Table: mean nearest-neighbour distance and density of crystals of space group Pmmm

Entries: 11 crystals of space group Pmmm. Columns: mean nearest-neighbour distance and density, as calculated with PBEsol in the unnamed code. The mean atomic mass is not a calculated result. It follows from the formula.

```json
[
  {"crystal": "TiNbAl12W2", "mean nearest-neighbour distance (Å)": 2.6813, "mean atomic mass (u)": 52.01, "density (g/cm³)": 5.697},
  {"crystal": "Ti3NbSi2Ge2", "mean nearest-neighbour distance (Å)": 2.5950, "mean atomic mass (u)": 54.74, "density (g/cm³)": 5.984},
  {"crystal": "Ti3TaSi2Ge2", "mean nearest-neighbour distance (Å)": 2.5930, "mean atomic mass (u)": 65.75, "density (g/cm³)": 7.190},
  {"crystal": "Ti3VSi2Ge2", "mean nearest-neighbour distance (Å)": 2.5630, "mean atomic mass (u)": 49.50, "density (g/cm³)": 5.675},
  {"crystal": "Sn6Te3SeS2", "mean nearest-neighbour distance (Å)": 3.0215, "mean atomic mass (u)": 103.18, "density (g/cm³)": 6.097},
  {"crystal": "Hg6Te3SeS2", "mean nearest-neighbour distance (Å)": 2.8660, "mean atomic mass (u)": 144.12, "density (g/cm³)": 9.859},
  {"crystal": "Ti3WSi2Ge2", "mean nearest-neighbour distance (Å)": 2.5679, "mean atomic mass (u)": 66.11, "density (g/cm³)": 7.402},
  {"crystal": "ZrTiO4", "mean nearest-neighbour distance (Å)": 2.0003, "mean atomic mass (u)": 33.85, "density (g/cm³)": 4.855},
  {"crystal": "Pb6Te3SeS2", "mean nearest-neighbour distance (Å)": 3.0931, "mean atomic mass (u)": 147.42, "density (g/cm³)": 8.106},
  {"crystal": "CuAuPd4Sn2", "mean nearest-neighbour distance (Å)": 2.7671, "mean atomic mass (u)": 115.45, "density (g/cm³)": 12.107},
  {"crystal": "Ge6Te3SeS2", "mean nearest-neighbour distance (Å)": 2.8250, "mean atomic mass (u)": 80.14, "density (g/cm³)": 5.781}
]
```

Crystals with a larger mean nearest-neighbour distance mostly have a higher mean atomic mass. The comparison between TiNbAl12W2 and Ti3WSi2Ge2 breaks the pattern. The mean nearest-neighbour distance is 2.6813 Å for TiNbAl12W2 and 2.5679 Å for Ti3WSi2Ge2, but the mean atomic mass of TiNbAl12W2, 52.01 u, is lower than the 66.11 u found for Ti3WSi2Ge2. The mean nearest-neighbour distance is largest for Pb6Te3SeS2 and smallest for ZrTiO4, at 3.0931 Å and 2.0003 Å.